Calculated Young's modulus, volume per atom and minimum optical phonon frequency for crystals that contain platinum

The table below lists 7 crystals that contain platinum. For each crystal it gives the Young's modulus, volume per atom and minimum optical phonon frequency. All values were calculated with SevenNet-l3i5 in SevenNet.

| crystal | structure | Young's modulus (GPa) | volume per atom (Å³) | min. optical phonon at Γ (cm⁻¹) |
|---|---|---|---|---|
| CoNiPt | Imm2 | 213 | 12.537 | 133.5 |
| Al8Co6CuPt | Pmmm | 163 | 12.227 | 59.2 |
| NiPtSi | P6_3/mmc | 144 | 12.808 | -155.3 |
| CoPtIr2Si4 | Pm | 112 | 14.135 | 50.7 |
| Ni3PtSiGe3 | Pm | 111 | 14.055 | 85.8 |
| Ni3PtSi2Pb2 | Pm | 71 | 16.625 | 51.8 |
| ZnAl2Ga2Pt | R3m | 44 | 18.091 | 46.5 |

Let us start with the volume per atom. ZnAl2Ga2Pt has the largest volume per atom in the table, at 18.091 Å³. Al8Co6CuPt has the smallest, at 12.227 Å³. A pattern appears when we sort by Young's modulus. As the Young's modulus becomes higher, the volume per atom mostly becomes smaller. Some crystals may break the pattern. Be careful with this trend. For CoNiPt, the Young's modulus is 213 GPa and the volume per atom is 12.537 Å³. For Al8Co6CuPt, the Young's modulus is 163 GPa and the volume per atom is 12.227 Å³. Here the higher Young's modulus comes with a volume per atom that is larger.

Check the table for negative phonon frequencies first. A negative number marks an imaginary frequency. If the table has one, the structure is not stable as it stands. A calculation does not prove that a crystal can be made. Some of these crystals exist only on paper.